## Calculated effective electron mass, effective hole mass and band gap of crystals that contain tin

Using the unnamed code, r2SCAN+D3(BJ) calculations were carried out for 17 crystals that contain tin. The table holds their calculated effective electron mass, effective hole mass and band gap.

```
crystal            electron mass (mₑ)  hole mass (mₑ)  band gap (eV)
FeSn2C6N6 (P-3)                   1.9            2.68          3.807
PtSn3S8 (P-3m1)                   1.3            0.64          1.617
Pt2Sn3S10 (C2/m)                  0.7            1.41          1.560
BaSnF4 (P4/nmm)                   0.6            2.06          3.901
MgSnO2 (P2_1/m)                   0.6            1.15          2.068
Sn4Se7S (P3m1)                    0.6            0.60          0.999
PtSnS4 (P2/m)                     0.5            0.86          1.220
Pt3SnS8 (P-3m1)                   0.4            0.93          1.040
Si7SnC8 (P3m1)                    0.4            0.61          1.194
ZnSnO2 (P2_1/m)                   0.4            1.32          1.186
Si3SnO8 (Immm)                    0.4            1.34          4.661
GeSn2Se5S (Cm)                    0.4            0.82          0.627
PtSn2Se2S4 (C2/m)                 0.4            0.49          0.781
BeSnP2 (I-42d)                    0.3            0.24          1.178
SiGe2SnO8 (P-1)                   0.3            1.35          2.803
SiGeSn2O8 (P-1)                   0.3            1.45          2.505
ZnSnAsP (Cc)                      0.1            0.16          0.840
```

Across the table, the band gap ranged from 0.627 eV for GeSn2Se5S to 4.661 eV for Si3SnO8. The band gap mostly rose with the effective hole mass across the table.

Against this, GeSn2Se5S had a larger effective hole mass than BeSnP2 (0.82 mₑ and 0.24 mₑ), while its band gap was smaller (0.627 eV and 1.178 eV). The mean band gap was 0.802 eV for the 3 crystals that contain selenium and 2.113 eV for all other entries.